# Maximum atomic spin moment and maximum gap near the Fermi level for a set of point defects in crystals that contain potassium

This table gives maximum atomic spin moment and maximum gap near the Fermi level for 12 point defects in crystals that contain potassium. None of these values are measured. They come from PBEsol calculations carried out in CP2K 2026.2. All structures used here were first relaxed with r2SCAN.

```
crystal     crystal structure                            defect  max. spin moment of an atom (μB)  max. gap near the Fermi level (eV)
KFeCl4                 P2_1/c        Se-doped, cell of 24 atoms                             3.902                                0.29
KCrO2                    C2/m  H interstitial, cell of 33 atoms                             3.617                                0.87
K2MoO4                 spinel      Mo vacancy, cell of 27 atoms                             1.477                                2.11
KZn2BBr2O3                R32        Sb-doped, cell of 63 atoms                             0.908                                2.48
KNbO3                    Amm2         N-doped, cell of 40 atoms                             0.794                                1.10
K2TaSbO6               P4/mmm                           16.7% N                             0.783                                0.23
KTaO3        cubic perovskite      Ta vacancy, cell of 34 atoms                             0.654                                2.30
K2TaNbO6                Fm-3m      Nb vacancy, cell of 39 atoms                             0.603                                1.24
K2WO4                    C2/m        Ta-doped, cell of 28 atoms                             0.561                                4.06
KAlSiO4                  P6_3        Sb-doped, cell of 42 atoms                             0.547                                2.15
K3Ag3As2                 R-3m        Si-doped, cell of 32 atoms                             0.452                                0.82
K2PdCl4                P4/mmm       K vacancy, cell of 27 atoms                             0.148                                1.40
```

We see no clear trend connecting the maximum gap near the Fermi level to the maximum atomic spin moment here. The 9 crystals that contain oxygen have a mean maximum gap near the Fermi level of 1.84 eV, compared with 0.84 eV for the others. Ta-doped K2WO4 has the largest maximum gap near the Fermi level in the table (4.06 eV), and K2TaSbO6 with 16.7% N the smallest (0.23 eV).